### Calculated mean nearest-neighbour distance and surface energy of films with (110) faces that contain tin

The table lists 11 films with (110) faces that contain tin with their mean nearest-neighbour distance and surface energy. We calculate all values with PBEsol in VASP.

```
crystal,crystal structure,film,mean nearest-neighbour distance (Å),surface energy (J/m²)
LiMgSn(110),half-Heusler,9.0 Å,2.76,0.478
GeSnSb2(110),I-42d,5.7 Å,2.73,0.264
Cs2SnCl6(110),Fm-3m,7.3 Å,2.68,0.093
ZnSnSb2(110),I-42d,6.7 Å,2.67,0.549
LiPd2Sn(110),Heusler,4.4 Å,2.67,1.017
SnP(110),I4mm,13.5 Å,2.62,0.586
PbSnS2(110),P4/mmm,5.9 Å,2.60,0.128
Ni2AuSn(110),Heusler,4.3 Å,2.58,1.268
MnNi2Sn(110),Heusler,6.3 Å,2.51,1.514
ZnCo2Sn(110),P4/mmm,6.4 Å,2.49,1.307
ZnSnP2(110),I-42d,7.9 Å,2.38,0.793
```

As a rule, a larger mean nearest-neighbour distance comes with a lower surface energy. The rule is a tendency, not a law. An exception is ZnSnSb2(110) against PbSnS2(110). Its mean nearest-neighbour distance is larger (2.67 Å against 2.60 Å), yet its surface energy is higher (0.549 J/m² against 0.128 J/m²). LiMgSn(110) and Cs2SnCl6(110) also break the trend. LiMgSn(110) has the larger mean nearest-neighbour distance, 2.76 Å against 2.68 Å. Yet its surface energy is higher than that of Cs2SnCl6(110), 0.478 J/m² against 0.093 J/m². Cs2SnCl6(110) shows the lowest surface energy, 0.093 J/m². MnNi2Sn(110) shows the highest, 1.514 J/m².